For 9 crystals of space group C2 that contain oxygen, the density, maximum atomic spin moment and volume per atom were computed at the PBEsol level in VASP and are listed here. The mean atomic mass needed no calculation beyond the formula.

<table>
<tr><th>crystal</th><th>density (g/cm³)</th><th>max. spin moment of an atom (μB)</th><th>mean atomic mass (u)</th><th>volume per atom (Å³)</th></tr>
<tr><td>Na4IrRuO6</td><td>6.0</td><td>1.5</td><td>40</td><td>11.2</td></tr>
<tr><td>Ni4WMo3O16</td><td>6.5</td><td>1.5</td><td>40</td><td>10.3</td></tr>
<tr><td>KCrAs2O7</td><td>3.0</td><td>2.8</td><td>32</td><td>17.7</td></tr>
<tr><td>Ta2FeCuO7</td><td>7.0</td><td>3.8</td><td>54</td><td>12.8</td></tr>
<tr><td>Li7Mn4CoO12</td><td>4.3</td><td>3.5</td><td>22</td><td>8.3</td></tr>
<tr><td>Li7Mn4IrO12</td><td>5.2</td><td>3.5</td><td>27</td><td>8.6</td></tr>
<tr><td>LiFeAs2O7</td><td>4.2</td><td>4.0</td><td>30</td><td>11.7</td></tr>
<tr><td>CsLiMn3O6</td><td>4.7</td><td>3.4</td><td>36</td><td>12.8</td></tr>
<tr><td>FeCuP2O7</td><td>4.1</td><td>3.9</td><td>27</td><td>10.8</td></tr>
</table>

Ta2FeCuO7 came out with the highest density, 7.0 g/cm³, while KCrAs2O7 had the lowest density, 3.0 g/cm³. As a tendency, a higher mean atomic mass went with a higher density in this table. The trend did not hold for KCrAs2O7 and Li7Mn4CoO12: KCrAs2O7 had the higher mean atomic mass (32 u, against 22 u for Li7Mn4CoO12), but its density, 3.0 g/cm³, was lower than that of Li7Mn4CoO12, 4.3 g/cm³. KCrAs2O7 was less dense than Li7Mn4CoO12 even though its atoms were heavier. They took up more room, 17.7 Å³ per atom against 8.3 Å³, and that accounted for the difference.